## Computed mean nearest-neighbour distance and formation energy for crystals of four elements

For 15 crystals of four elements, the mean nearest-neighbour distance and formation energy come from calculations with MS0 in VASP. The table collects them. The mean atomic mass is not a result of the calculations. It follows from the formula.

| crystal | mean atomic mass (u) | mean nearest-neighbour distance (Å) | formation energy (eV/atom) |
|---|---|---|---|
| BaTaNO2 (P4mm) | 72.9 | 2.12 | -2.4710 |
| HfGeN2O (I4mm) | 59.0 | 1.89 | -1.2496 |
| NaInCd2Se4 (I-42m) | 84.8 | 2.64 | -0.7488 |
| TaNbAl10Pt4 (Cmmm) | 82.7 | 2.62 | -0.6862 |
| Ga2In2AsP3 (R3m) | 67.1 | 2.43 | -0.3006 |
| Nb3V3CoRh (R3) | 74.2 | 2.49 | -0.1956 |
| Ga2In2Sb3As (R3m) | 101.2 | 2.66 | -0.1160 |
| CsZn4Bi2As (P4/mmm) | 110.9 | 2.85 | -0.1084 |
| Ga2In2AsN3 (R3m) | 60.8 | 2.06 | -0.0337 |
| VWSiC (Pmm2) | 68.7 | 2.23 | 0.0741 |
| NbWSiC (Pmm2) | 79.2 | 2.30 | 0.1020 |
| SiSnPb2As4 (I-4) | 107.6 | 2.54 | 0.1070 |
| SiSnPb2P4 (I-4) | 85.6 | 2.45 | 0.1194 |
| InB2SbP2 (P3m1) | 53.4 | 2.17 | 0.2149 |
| WMoSiC (Pmm2) | 80.0 | 2.28 | 0.2260 |

CsZn4Bi2As has the largest mean nearest-neighbour distance in the table, 2.85 Å. HfGeN2O has the smallest, 1.89 Å. Crystals with a higher mean atomic mass mostly have a larger mean nearest-neighbour distance as well. BaTaNO2 and Ga2In2AsP3 break the tendency. With 72.9 u, BaTaNO2 has a higher mean atomic mass than Ga2In2AsP3, which has 67.1 u. Yet the mean nearest-neighbour distance of BaTaNO2, 2.12 Å, is smaller than that of Ga2In2AsP3, 2.43 Å. Ga2In2AsN3 and InB2SbP2 also break the trend. Ga2In2AsN3 has the higher mean atomic mass (60.8 u against 53.4 u), but its mean nearest-neighbour distance is smaller (2.06 Å against 2.17 Å).